## Density, density of states near the Fermi level and mean nearest-neighbour distance of crystals that contain arsenic

For 10 crystals that contain arsenic, we calculated the density, density of states near the Fermi level and mean nearest-neighbour distance with LDA in CP2K 2026.2, and the results are gathered in the table below. Unlike the other columns, the mean atomic mass needs no calculation of the crystal. The formula fixes it.

| crystal | structure | density (g/cm³) | mean atomic mass (u) | DOS within 0.2 eV of the Fermi level (states/eV per atom) | mean nearest-neighbour distance (Å) |
|---|---|---|---|---|---|
| MnAs | Pnma | 8.1 | 64.93 | 0.54 | 2.31 |
| Zn2HgAsP | P4mm | 7.2 | 87.45 | 0.37 | 2.50 |
| GaIn3AsN3 | Pm | 6.6 | 66.39 | 0.12 | 2.13 |
| GaSb3As3P | Pmm2 | 6.2 | 86.34 | 0.23 | 2.58 |
| Ti2AsC | R-3m | 5.9 | 45.67 | 0.77 | 2.25 |
| InBAs2 | P3m1 | 5.8 | 68.87 | 0.17 | 2.21 |
| SiPbAs2 | R3m | 5.8 | 96.28 | 0.08 | 2.43 |
| Ga4As2PN | Pmm2 | 4.7 | 59.21 | 0.19 | 2.12 |
| AlSbAs2 | P-4m2 | 4.6 | 74.65 | 0.37 | 2.53 |
| Al4As2PN | Pmm2 | 3.2 | 37.84 | 0.17 | 2.10 |

For the mean nearest-neighbour distance, the two extremes are GaSb3As3P, at 2.58 Å, and Al4As2PN, at 2.10 Å. Crystals with a higher mean atomic mass mostly have a larger mean nearest-neighbour distance as well, although this is a tendency rather than a strict rule. Compare GaIn3AsN3 with Ti2AsC. Although the mean atomic mass of GaIn3AsN3 (66.39 u) is higher than that of Ti2AsC (45.67 u), the mean nearest-neighbour distance of GaIn3AsN3 (2.13 Å) is smaller than that of Ti2AsC (2.25 Å). We see the same kind of departure when comparing InBAs2 with MnAs. Here InBAs2 has the higher mean atomic mass, 68.87 u as opposed to 64.93 u, and yet its mean nearest-neighbour distance (2.21 Å) is smaller than that of MnAs (2.31 Å).